All values of density, mean nearest-neighbour distance and formation energy in the table refer to 9 crystals of space group P4/mmm that contain gold and were computed with MACE 0.3.16 at the MACE-MPA-0 level.

| crystal | density (g/cm³) | mean nearest-neighbour distance (Å) | formation energy (eV/atom) |
|---|---|---|---|
| AuPd2Sn | 12.5 | 2.8488 | -0.36 |
| Cu2AuSn | 11.4 | 2.7968 | 0.00 |
| Ni2AuSn | 12.1 | 2.7109 | -0.09 |
| Zn2NiAu | 11.4 | 2.6845 | -0.20 |
| Mn2AlAu | 9.3 | 2.6819 | -0.09 |
| V2FeAu | 10.4 | 2.4741 | 0.03 |
| InAuO | 10.2 | 2.3755 | -0.03 |
| NaAu2N | 8.1 | 2.1992 | 0.29 |
| Mn6AlAuC2 | 8.1 | 2.1064 | -0.14 |

- The mean nearest-neighbour distance and the density tend to increase together, so that crystals whose mean nearest-neighbour distance is larger mostly show a higher density.
- Not all pairs follow the trend. For Cu2AuSn, the mean nearest-neighbour distance is larger than for Ni2AuSn (2.7968 Å against 2.7109 Å), while the density of Cu2AuSn (11.4 g/cm³) is lower than that of Ni2AuSn (12.1 g/cm³).
- The mean nearest-neighbour distance of Ni2AuSn (2.7109 Å) is close to that of Mn2AlAu (2.6819 Å), yet the two differ markedly in density, with 12.1 g/cm³ against 9.3 g/cm³.